## Volume per atom and density in a set of crystals that contain cadmium

Calculations with PBE, run in VASP, provide the volume per atom and density of the 8 crystals that contain cadmium listed below. The mean atomic mass is obtained from the formula, not from the computational results.

| crystal | structure | mean atomic mass (u) | volume per atom (Å³) | density (g/cm³) |
|---|---|---|---|---|
| Be2CdS | P6/mmm | 40.6 | 19.78 | 3.41 |
| BeCdS4 | P2/m | 41.6 | 18.14 | 3.81 |
| Mg3CdTe4 | P-4m2 | 87.0 | 34.89 | 4.14 |
| Be2CdSe3 | P6/mmm | 61.2 | 20.18 | 5.04 |
| MgCd3Te4 | P3m1 | 109.0 | 35.91 | 5.04 |
| Be2CdTe3 | Imm2 | 85.5 | 26.57 | 5.35 |
| ZnCd3Se2 | P6/mmm | 93.4 | 28.99 | 5.35 |
| Cd8H | Fm-3m | 100.0 | 20.94 | 7.93 |

The volume per atom is largest for MgCd3Te4, with 35.91 Å³, and smallest for BeCdS4, with 18.14 Å³. A larger volume per atom is usually accompanied by a higher mean atomic mass in this table. An exception is Mg3CdTe4 compared with Cd8H. Its volume per atom is larger: 34.89 Å³ versus 20.94 Å³. Its mean atomic mass is lower: 87.0 u versus 100.0 u.